For 10 crystals of space group Cm, the densities were calculated with PBE, using VASP. The results are given in the following table. The mean atomic mass in the table is not a result of the calculations. It follows directly from the chemical formula.

```
crystal      density (g/cm³)  mean atomic mass (u)
Si10GeC                2.694                    30
Ga3InP4                4.189                    56
Ga3SbAsP               4.880                    73
AlIn3Sb2As2            5.056                    96
In8SbAs6P              5.255                    95
GaIn2Sb3               5.368                   111
TaAl7CuMo2             6.204                    57
ScFeBi2O6              6.912                    61
In3CuSn                7.228                   105
IrTeSe                 9.918                   133
```

Among these crystals the density is highest for IrTeSe (9.918 g/cm³) and lowest for Si10GeC (2.694 g/cm³). In general, the density is higher where the mean atomic mass is higher. AlIn3Sb2As2 and TaAl7CuMo2 do not follow the tendency. The mean atomic mass is 96 u for AlIn3Sb2As2 and 57 u for TaAl7CuMo2, so higher for AlIn3Sb2As2, while the density of AlIn3Sb2As2 (5.056 g/cm³) is lower than that of TaAl7CuMo2 (6.204 g/cm³). Density is the mean atomic mass divided by the volume per atom. The atoms of AlIn3Sb2As2 are heavier than those of TaAl7CuMo2, but each occupies 31.40 Å³, against 15.21 Å³. The larger volume per atom is therefore why AlIn3Sb2As2 is the less dense crystal.